The following values of band gap, minimum optical phonon frequency and electronic permittivity were obtained by calculation for 6 crystals of space group Pa-3. All calculations used PBEsol as implemented in Quantum ESPRESSO.

```
crystal	band gap (eV)	min. optical phonon at Γ (cm⁻¹)	electronic relative permittivity
MgF2	6.804	117.1	2.14
AlHO2	5.388	182.1	3.46
ZnO2	2.236	126.9	4.20
MgSe2	1.612	70.6	7.85
PtP2	1.181	125.8	18.61
CdS2	1.062	45.8	8.19
```

- The data indicate that a smaller band gap is usually found alongside a higher electronic permittivity.
- PtP2 and CdS2 do not follow the tendency. The electronic permittivity is 18.61 for PtP2 and 8.19 for CdS2, so higher for PtP2, while the band gap of PtP2 (1.181 eV) is larger than that of CdS2 (1.062 eV).
- Among these crystals the electronic permittivity is highest for PtP2 (18.61) and lowest for MgF2 (2.14).

It is known that PBEsol usually underestimates band gaps relative to measurement.